Using MACE with MACE-MPA-0, we computed the maximum zone-centre phonon frequency without LO shift, transverse speed of sound and minimum optical phonon frequency of 13 crystals of space group C2. The table gives the values.

| crystal | max. phonon at Γ, no LO shift (cm⁻¹) | transverse speed of sound (km/s) | min. optical phonon at Γ (cm⁻¹) |
|---|---|---|---|
| SrAg4PbO4 | 450.0 | 1.269 | 34.1 |
| CaCu2GeSe2S2 | 352.0 | 1.596 | 51.8 |
| Cu4AgSn | 197.1 | 1.747 | 54.8 |
| ZnAg2SiSe2S2 | 448.5 | 1.844 | 43.0 |
| Ga3In2As5 | 240.2 | 2.206 | 67.0 |
| Li2Ga2TeS3 | 339.6 | 2.342 | 76.2 |
| FeCuP2O7 | 1048.2 | 2.784 | 70.0 |
| Al2Cu2SeS3 | 405.6 | 2.798 | 70.0 |
| Al8Cu3Ru | 336.2 | 3.001 | 91.0 |
| Al8CoCu3 | 332.9 | 3.005 | 96.0 |
| Li4VSbO6 | 584.4 | 3.373 | 127.7 |
| Ta2WSi4Ge2 | 356.6 | 3.781 | 115.7 |
| Si3CO8 | 1159.9 | 4.382 | 54.1 |

The highest minimum optical phonon frequency in the table was found for Li4VSbO6, at 127.7 cm⁻¹. The lowest minimum optical phonon frequency was that of SrAg4PbO4, at 34.1 cm⁻¹. Crystals with a higher transverse speed of sound mostly had a higher minimum optical phonon frequency as well, though not in every case. The trend did not hold for Si3CO8 and Li2Ga2TeS3: Si3CO8 had the higher transverse speed of sound (4.382 km/s, against 2.342 km/s for Li2Ga2TeS3), but its minimum optical phonon frequency, 54.1 cm⁻¹, was lower than that of Li2Ga2TeS3, 76.2 cm⁻¹.